**Table of density and volume per atom for crystals of space group Amm2 that contain tungsten**

Values of density and volume per atom for 14 crystals of space group Amm2 that contain tungsten follow. They were calculated with LDA in SIESTA.

| crystal | density (g/cm³) | volume per atom (Å³) |
|---|---|---|
| In2W2GeP | 10.45 | 18.6 |
| NbW | 14.17 | 16.2 |
| TaW | 18.70 | 16.2 |
| WMoSi2Ge2 | 9.53 | 14.0 |
| IrRu5WMo | 14.80 | 13.7 |
| WMoO5 | 6.63 | 12.9 |
| TiWO5 | 5.85 | 12.6 |
| WMo3O12 | 5.82 | 11.8 |
| W2MoSiC2 | 12.06 | 11.8 |
| Co3Cu3W2 | 13.26 | 11.5 |
| TiW2CN2 | 12.77 | 9.9 |
| VW2CN2 | 13.34 | 9.5 |
| CrW2CN2 | 13.65 | 9.3 |
| Ti3VW2N6 | 9.73 | 9.2 |

Volume per atom and density show no clear relation in this table. For each crystal, density equals mean atomic mass over volume per atom. Mass in u over volume in Å³, times 1.6605, gives the density in g/cm³. The volume per atom ranges from 9.2 Å³ for Ti3VW2N6 to 18.6 Å³ for In2W2GeP.